# Calculated density of states near the Fermi level and volume per atom for crystals that contain boron

For 11 crystals that contain boron, the density of states near the Fermi level and volume per atom were computed at the HSE06 level in the unnamed plane-wave code and are listed here.

| crystal | structure | DOS within 0.2 eV of the Fermi level (states/eV per atom) | volume per atom (Å³) |
|---|---|---|---|
| Ga3BSb3N | Cm | 0.161 | 21.737 |
| HfB | Cmcm | 0.322 | 12.937 |
| GeB | Iba2 | 0.103 | 13.129 |
| Rh2B | Pnnm | 0.520 | 11.709 |
| TiB | Cmcm | 0.345 | 10.439 |
| NbB | Cmcm | 0.209 | 11.264 |
| Ga3InBBi5 | R3m | 0.084 | 30.912 |
| TaB | rock salt | 0.142 | 11.979 |
| Ga3BAs3N | Cm | 0.027 | 17.561 |
| Mn2B | I4/mcm | 0.459 | 8.346 |
| Ga3InBSb5 | R3m | 0.029 | 27.831 |

In most cases, the crystals with the larger volume per atom showed the lower density of states near the Fermi level. The trend did not hold for Ga3BSb3N and GeB: Ga3BSb3N had the larger volume per atom (21.737 Å³, against 13.129 Å³ for GeB), but its density of states near the Fermi level, 0.161 states/eV per atom, was higher than that of GeB, 0.103 states/eV per atom. Rh2B and TiB also went against the trend: Rh2B had the larger volume per atom (11.709 Å³ against 10.439 Å³), yet its density of states near the Fermi level was higher than that of TiB (0.520 states/eV per atom against 0.345 states/eV per atom). The largest volume per atom in the table was found for Ga3InBBi5, at 30.912 Å³. The smallest volume per atom was that of Mn2B, at 8.346 Å³. HfB and GeB were close in volume per atom, at 12.937 Å³ and 13.129 Å³, yet far apart in density of states near the Fermi level, at 0.322 states/eV per atom and 0.103 states/eV per atom. Averaged over the 4 crystals that contain gallium, the volume per atom was 24.510 Å³. For the remaining crystals the mean was 11.400 Å³.